This table covers 14 crystals of three elements. Their density and formation energy were obtained from calculations with vdW-DF-cx in SIESTA 5.4.2. The column for mean atomic mass reflects only the formula of each crystal, not any calculated property.

```
crystal           structure  density (g/cm³)  mean atomic mass (u)  formation energy (eV/atom)
ReWTe4                P-6m2             9.77                146.74                       0.157
CdAg5Sn2               Pmm2             9.73                111.15                      -0.028
Cu5Au3Sn8             P-3m1             9.46                116.14                      -0.042
Zr3HfCu2               P2/m             8.63                 96.54                      -0.137
NiRuSn8               I-4c2             8.01                110.94                      -0.084
RuSbO3                  R3c             7.79                 54.17                      -1.074
Ga2Te2Se               R-3m             6.15                 94.72                      -0.261
La2SO2                P-3m1             5.84                 68.38                      -3.399
GaCuO2                 Cmmm             5.42                 41.32                      -1.179
Sc2SnTe4               R-3m             5.37                102.72                      -0.382
In2AsP                  R3m             5.07                 83.88                      -0.173
AlCuO2                I-42d             4.61                 30.63                      -1.968
KCdCl3     cubic perovskite             3.14                 51.57                      -1.798
KNO3                    R3m             2.22                 20.22                      -1.187
```

- The density and the mean atomic mass tend to rise together in this table.
- Take RuSbO3 and Sc2SnTe4. The density of RuSbO3 is higher, 7.79 g/cm³ against 5.37 g/cm³, but its mean atomic mass, 54.17 u, is lower than that of Sc2SnTe4, 102.72 u.
- Density is mean atomic mass divided by volume per atom, so the larger volume per atom of Sc2SnTe4, 31.78 Å³ against 11.55 Å³ for RuSbO3, makes it the less dense of the two despite its heavier atoms.
- Likewise, GaCuO2 and In2AsP do not follow the pattern. With 5.42 g/cm³, GaCuO2 has the higher density of the two, compared with 5.07 g/cm³ for In2AsP, yet the mean atomic mass of GaCuO2 (41.32 u) is lower than that of In2AsP (83.88 u).
- Heavier atoms would by themselves raise the density of In2AsP relative to GaCuO2. They occupy more room, however (27.50 Å³ against 12.65 Å³ per atom), and this makes In2AsP the less dense crystal.
- GaCuO2 and Sc2SnTe4 have nearly the same density (5.42 g/cm³ and 5.37 g/cm³) but clearly different values of the mean atomic mass, at 41.32 u and 102.72 u.
- ReWTe4 shows the highest density in the table (9.77 g/cm³), while KNO3 shows the lowest density (2.22 g/cm³).
- The mean density is 8.14 g/cm³ for the 4 crystals that contain tin and 5.86 g/cm³ for all other crystals in the table.